The band gap, effective hole mass and mean nearest-neighbour distance of 6 crystals that contain aluminium were computed at the LDA level with VASP 6.6.1. The table below collects the results. The column for mean atomic mass was derived from the chemical formula, not calculated. With LDA, calculated band gaps usually came out smaller than measured values.

```json
[
  {"crystal": "YAl4GaN6 (P3m1)", "band gap (eV)": 2.57, "mean atomic mass (u)": 29.22, "hole mass (mₑ)": 0.83, "mean nearest-neighbour distance (Å)": 1.914},
  {"crystal": "AlGaS3 (R3c)", "band gap (eV)": 1.64, "mean atomic mass (u)": 38.58, "hole mass (mₑ)": 0.59, "mean nearest-neighbour distance (Å)": 2.354},
  {"crystal": "Al3InAs4 (P-43m)", "band gap (eV)": 1.36, "mean atomic mass (u)": 61.93, "hole mass (mₑ)": 0.22, "mean nearest-neighbour distance (Å)": 2.469},
  {"crystal": "AlInAsP (Pm)", "band gap (eV)": 0.93, "mean atomic mass (u)": 61.92, "hole mass (mₑ)": 0.18, "mean nearest-neighbour distance (Å)": 2.431},
  {"crystal": "Sc3AlInN5 (Imm2)", "band gap (eV)": 0.71, "mean atomic mass (u)": 34.67, "hole mass (mₑ)": 0.49, "mean nearest-neighbour distance (Å)": 2.154},
  {"crystal": "Al2GaSb2As (Imm2)", "band gap (eV)": 0.47, "mean atomic mass (u)": 73.69, "hole mass (mₑ)": 0.12, "mean nearest-neighbour distance (Å)": 2.513}
]
```

Crystals with a larger band gap mostly had a larger effective hole mass as well. Al3InAs4 was an exception when compared with Sc3AlInN5. Its band gap was larger, 1.36 eV against 0.71 eV, and yet its effective hole mass was smaller, 0.22 mₑ against 0.49 mₑ. The mean band gap was 0.92 eV for the 3 crystals that contain arsenic, and 1.64 eV for the rest.